## Computed volume per atom and lattice parameter c of selected crystals of space group R3 that contain oxygen

The table lists the volume per atom and lattice parameter c of 14 crystals of space group R3 that contain oxygen, calculated with LDA in GPAW 26.7.0. The mean atomic mass in the table is not a calculated result but follows directly from the formula.

```
crystal,volume per atom (Å³),c (Å),mean atomic mass (u)
Y2GaInO6,12.361,14.46,45.83
MgZn4CdO6,11.876,15.61,41.19
ScAlBi2O6,11.864,13.63,58.59
Cd2GeSnO6,11.716,14.65,51.22
Na2TaNbO6,11.434,13.53,41.58
MgZnSn2O6,10.942,13.88,42.31
Zn2GeSnO6,10.242,13.63,41.81
Li2TaNbO6,10.179,13.66,38.37
Cu2GeSnO6,10.163,13.54,41.44
ZnCdSiGeO6,9.879,14.14,37.45
Al2GaInO6,9.637,13.33,33.45
MgZnGe2O6,9.563,13.65,33.09
AlGa3O6,9.367,13.30,33.21
MgZnSi2O6,8.700,13.52,24.18
```

As a tendency, the volume per atom increases with the lattice parameter c, so crystals with a larger lattice parameter c mostly show a larger volume per atom. Compared with Na2TaNbO6, ZnCdSiGeO6 has a larger lattice parameter c (14.14 Å against 13.53 Å) but a smaller volume per atom (9.879 Å³ against 11.434 Å³), which runs against the trend.

Not all of these crystals are known to be makeable, since some exist only on paper, and calculations of this kind do not settle the question.